**Table of volume per atom and density for crystals that contain cobalt**

For 13 crystals that contain cobalt, the volume per atom and density given here come from optB88-vdW calculations run in CP2K.

```
crystal,structure,volume per atom (Å³),density (g/cm³)
TaCo3Ru3W,P4mm,13.21,13.28
Co2Pt2Si3Ge,Pm,14.06,9.82
CoPdO2,R-3m,10.56,7.76
CoAgO2,R-3m,10.78,7.66
AlGaCo2,P4/mmm,11.80,7.55
CoSb3,Im-3,24.64,7.15
Al2CoRu,Heusler,12.65,7.02
LaCo2Si2,I4/mmm,16.33,6.36
AlCo,CsCl type,11.41,6.25
LiCoO2,R-3m,8.16,4.98
CoSi2,fluorite,12.94,4.92
Co2NiSi6,P-3m1,13.02,4.89
CoSBr,Pmmn,20.09,4.71
```

Knowing the volume per atom of a crystal here says little about its density. The mean atomic mass in u over the volume per atom in Å³ gives the density up to a factor. That factor is 1.6605 for g/cm³.